Using CP2K 2026.2 at the LDA level, we have calculated the effective electron mass and band gap of 11 crystals of space group Pnma. The results are collected in the table below. Unlike the other columns, the mean atomic mass is determined by the formula and not by calculation.

```
crystal  mean atomic mass (u)  electron mass (mₑ)  band gap (eV)
InSnBr3                  94.6               0.299          1.756
BiSBr                   107.0               0.356          1.694
AlPO4                    20.3               0.484          5.683
GaPO4                    27.4               0.440          3.836
Ca3GeS                   45.0               1.077          0.591
SbSI                     93.6               0.296          1.417
Sb2Te3                  125.3               0.173          0.300
MgGeO3                   29.0               0.377          3.298
InPO4                    35.0               0.410          2.952
BiSCl                    92.2               0.808          1.567
Bi2Se3                  131.0               0.153          0.808
```

AlPO4 shows the largest band gap of the set (5.683 eV). At the other end lies Sb2Te3, with 0.300 eV. A higher mean atomic mass is, for the most part, accompanied by a smaller band gap.

BiSBr and Ca3GeS run counter to this tendency. The mean atomic mass of BiSBr (107.0 u) exceeds that of Ca3GeS (45.0 u), whereas the band gap of BiSBr (1.694 eV) is larger than that of Ca3GeS (0.591 eV). The tendency is broken too by InSnBr3 relative to BiSCl: despite the higher mean atomic mass of InSnBr3 (94.6 u, against 92.2 u for BiSCl), the band gap of InSnBr3 (1.756 eV) is larger than that of BiSCl (1.567 eV).